### Crystals that contain chlorine: band gap and density

This exercise uses 15 crystals that contain chlorine. Their band gap and density come from calculations with PBEsol in GPAW. The mean atomic mass is not a calculated result. It follows from the formula.

```
crystal             structure  mean atomic mass (u)  band gap (eV)  density (g/cm³)
PbClF                  P4/nmm                  87.2           3.28            7.331
Cs2AuAsCl6              Fm-3m                  75.0           0.00            4.571
Cs2CuBiCl6              Fm-3m                  75.1           0.84            4.476
Cd2PCl                    R3m                  72.8           0.00            4.473
Cs4SnPbCl12            P4/mmm                  71.3           1.63            3.828
Cs2ScAgCl6             P4/mmm                  63.1           1.80            3.767
CsScCl3      cubic perovskite                  56.8           0.00            3.648
Cs3GaCl6                Fm-3m                  68.1           3.68            3.336
Rb2ScAgCl6             P4/mmm                  53.6           1.66            3.288
CdCuCl4                   I-4                  53.0           0.50            3.255
K2SnCl6                P4/mnc                  45.5           2.67            2.774
Rb2KAsCl5F               I4mm                  48.1           3.44            2.772
RbK2BiCl6               Fm-3m                  58.5           3.76            2.618
K2NaAsCl6               Fm-3m                  38.9           3.02            2.399
NaH2ClO                  Cmcm                  15.3           5.09            1.838
```

Sort the crystals by mean atomic mass. The density then mostly grows as well. So a higher mean atomic mass tends to mean a higher density. Compare RbK2BiCl6 and CdCuCl4. The mean atomic mass is higher for RbK2BiCl6, 58.5 u against 53.0 u. Still, the density of RbK2BiCl6 is lower, 2.618 g/cm³ against 3.255 g/cm³. RbK2BiCl6 has heavier atoms than CdCuCl4, yet it is less dense. The reason is the volume per atom, which is 37.135 Å³ for RbK2BiCl6 and 27.015 Å³ for CdCuCl4. Since density is mean atomic mass divided by this volume, the extra room decides the result. Keep in mind that PBEsol usually gives band gaps smaller than the measured values.